Elastic constant C44, elastic constant C33, formation energy and shear modulus of crystals of space group P-6m2

This table holds elastic constant C44, elastic constant C33, formation energy and shear modulus of 18 crystals of space group P-6m2. Each value is a PET-MAD-S 1.6 result from UPET.

```json
[
  {"crystal": "Ta2WCN2", "C44 (GPa)": 164.6, "C33 (GPa)": 647, "formation energy (eV/atom)": -0.734, "shear modulus (GPa)": 182},
  {"crystal": "W2SiC", "C44 (GPa)": 194.6, "C33 (GPa)": 444, "formation energy (eV/atom)": -0.077, "shear modulus (GPa)": 147},
  {"crystal": "Zr2Mo3N5", "C44 (GPa)": 100.0, "C33 (GPa)": 537, "formation energy (eV/atom)": -0.878, "shear modulus (GPa)": 131},
  {"crystal": "NbRuMoC", "C44 (GPa)": 64.3, "C33 (GPa)": 484, "formation energy (eV/atom)": -0.201, "shear modulus (GPa)": 103},
  {"crystal": "Zr6AlSiC4", "C44 (GPa)": 109.5, "C33 (GPa)": 238, "formation energy (eV/atom)": -0.920, "shear modulus (GPa)": 100},
  {"crystal": "TaNb6C7", "C44 (GPa)": 17.4, "C33 (GPa)": 680, "formation energy (eV/atom)": -0.338, "shear modulus (GPa)": 76},
  {"crystal": "NaNbSeS", "C44 (GPa)": 39.3, "C33 (GPa)": 123, "formation energy (eV/atom)": -1.321, "shear modulus (GPa)": 46},
  {"crystal": "Sc2AgGeN4", "C44 (GPa)": 69.6, "C33 (GPa)": 292, "formation energy (eV/atom)": -0.690, "shear modulus (GPa)": 39},
  {"crystal": "Na2Be2SbAs", "C44 (GPa)": 15.5, "C33 (GPa)": 43, "formation energy (eV/atom)": -0.379, "shear modulus (GPa)": 29},
  {"crystal": "Li2Be2SbAs", "C44 (GPa)": 13.6, "C33 (GPa)": 51, "formation energy (eV/atom)": -0.363, "shear modulus (GPa)": 29},
  {"crystal": "K2Be2SbAs", "C44 (GPa)": 17.7, "C33 (GPa)": 57, "formation energy (eV/atom)": -0.425, "shear modulus (GPa)": 28},
  {"crystal": "Mg2MoAs2F", "C44 (GPa)": 16.7, "C33 (GPa)": 162, "formation energy (eV/atom)": -1.016, "shear modulus (GPa)": 27},
  {"crystal": "KPb2PCl2", "C44 (GPa)": 17.7, "C33 (GPa)": 61, "formation energy (eV/atom)": -1.090, "shear modulus (GPa)": 14},
  {"crystal": "Y2MgGeS6", "C44 (GPa)": 17.4, "C33 (GPa)": 75, "formation energy (eV/atom)": -1.465, "shear modulus (GPa)": 14},
  {"crystal": "MgHgSe2", "C44 (GPa)": 17.8, "C33 (GPa)": 43, "formation energy (eV/atom)": -0.749, "shear modulus (GPa)": 14},
  {"crystal": "RbSr2AsI2", "C44 (GPa)": 13.6, "C33 (GPa)": 43, "formation energy (eV/atom)": -1.689, "shear modulus (GPa)": 10},
  {"crystal": "MgZnGeSb2", "C44 (GPa)": 2.8, "C33 (GPa)": 55, "formation energy (eV/atom)": -0.014, "shear modulus (GPa)": 9},
  {"crystal": "Ba2Hf2P3F3", "C44 (GPa)": 6.7, "C33 (GPa)": 121, "formation energy (eV/atom)": -2.161, "shear modulus (GPa)": 8}
]
```

- Crystals with a higher shear modulus mostly have a higher elastic constant C44 as well.
- Against the trend, Na2Be2SbAs has a higher shear modulus than KPb2PCl2, 29 GPa against 14 GPa, and an elastic constant C44 that is lower, 15.5 GPa against 17.7 GPa.
- 194.6 GPa for W2SiC is the highest elastic constant C44 listed. The lowest is 2.8 GPa, for MgZnGeSb2.